Films with (100) faces: surface energy and work function

Calculated with PBE in VASP, the surface energy and work function of 14 films with (100) faces are set out below.

```
crystal         crystal structure    film  surface energy (J/m²)  work function (eV)
TiVCo2Si2(100)             Pmn2_1   3.6 Å                  2.469               4.568
Fe5Ni(100)                   Cmmm   6.0 Å                  2.242               4.718
Rh5Ir(100)                   C2/m  13.3 Å                  2.024               5.088
ZrGe(100)                    Pnma  14.2 Å                  1.991               2.780
MgW(100)                     Cmmm   6.7 Å                  1.821               3.634
NiPd(100)                    Pmmn   5.4 Å                  1.764               4.662
ZrSiS(100)                 P4/nmm  16.0 Å                  1.569               4.549
NiPdSi2(100)               Pmn2_1  10.1 Å                  1.471               4.652
LaZnNiSi(100)                Cmmm   4.2 Å                  1.074               3.754
Al5Ni(100)                   Cmmm   7.8 Å                  1.006               4.430
Ag3Pd(100)                 I4/mmm   6.2 Å                  0.980               4.387
Zn3Ge(100)                 I4/mmm   6.0 Å                  0.633               4.433
GeAs(100)                    I4mm  16.8 Å                  0.538               4.784
SnBi(100)                   I-4m2  18.6 Å                  0.229               3.968
```

There is no evident connection here between surface energy and work function.